The table gives defect formation energy, outward shift of the neighbours and maximum shift of a host atom of 9 boron vacancies. These are calculated values, obtained with PET-OMat-S+D3(BJ) in UPET.

```
crystal     crystal structure                                                                defect  defect formation energy (eV)  mean outward shift of neighbours (Å)  max. shift of a host atom (Å)
Al3GaB2N6                  Cm                             B vacancy (site 2 of 2), cell of 35 atoms                           7.1                                  0.33                           0.44
BAs               zinc blende                                           B vacancy, cell of 53 atoms                           2.0                                 -0.06                           0.06
SrB6                    Pm-3m                                           B vacancy, cell of 55 atoms                           4.5                                  0.04                           0.05
Al2GaB3N6                  Cm                             B vacancy (site 2 of 3), cell of 35 atoms                           6.4                                  0.33                           0.37
BP                      I-4m2  B vacancy, +1.6% biaxial strain in the (001) plane, cell of 31 atoms                           3.1                                  0.00                           0.05
BSbO4                     I-4                                           B vacancy, cell of 23 atoms                          10.3                                  0.25                           0.67
AlBPN                   P-6m2                                           B vacancy, cell of 35 atoms                           2.8                                 -0.18                           0.18
Al3BN4                 Cmc2_1                                           B vacancy, cell of 31 atoms                           8.0                                  0.30                           0.34
RbBe2BO3F2                R32                                           B vacancy, cell of 35 atoms                          11.3                                  0.10                           0.10
```

The defect formation energy ranges from 2.0 eV for the B vacancy in BAs to 11.3 eV for the B vacancy in RbBe2BO3F2. Crystals with a larger outward shift of the neighbours mostly have a higher defect formation energy as well. The trend fails for the B vacancy in Al2GaB3N6 and the B vacancy in RbBe2BO3F2. Of the two, the B vacancy in Al2GaB3N6 has the larger outward shift of the neighbours, at 0.33 Å against 0.10 Å. Yet its defect formation energy of 6.4 eV is lower than the 11.3 eV of the B vacancy in RbBe2BO3F2. The defects are neutral. Their energies are for atoms exchanged with the pure elements.